Crystals of space group Imma that contain oxygen: lattice parameter a and density

The table below lists the lattice parameter a and density of 12 crystals of space group Imma that contain oxygen, as calculated with PBEsol in Quantum ESPRESSO 7.5. The mean atomic mass given in the table is not a result of the calculations but follows directly from the formula.

| crystal | mean atomic mass (u) | a (Å) | density (g/cm³) |
|---|---|---|---|
| BaGe2SnO7 | 46.7 | 6.7127 | 6.582 |
| MgAlInO4 | 32.9 | 5.9196 | 4.898 |
| SrRuO3 | 47.3 | 5.4866 | 6.593 |
| BaLiCuO2 | 48.0 | 5.4437 | 5.006 |
| MgZnSnO4 | 38.9 | 6.0825 | 5.657 |
| ZnCdSiO4 | 38.6 | 5.8346 | 5.859 |
| Sr3SiO | 61.4 | 7.0329 | 4.113 |
| Al2CdS2O2 | 37.5 | 6.4298 | 4.386 |
| MgAlGaO4 | 26.4 | 5.7812 | 4.394 |
| Be4SO3 | 14.5 | 5.7510 | 2.704 |
| SrSnO3 | 50.9 | 5.7119 | 6.376 |
| La2HfTiO7 | 56.0 | 7.4327 | 7.030 |

Within this set of crystals, the lattice parameter a does not appear to depend on the mean atomic mass in any systematic way. Within this set, the largest lattice parameter a belongs to La2HfTiO7 (7.4327 Å), while the smallest lattice parameter a is found for BaLiCuO2 (5.4437 Å).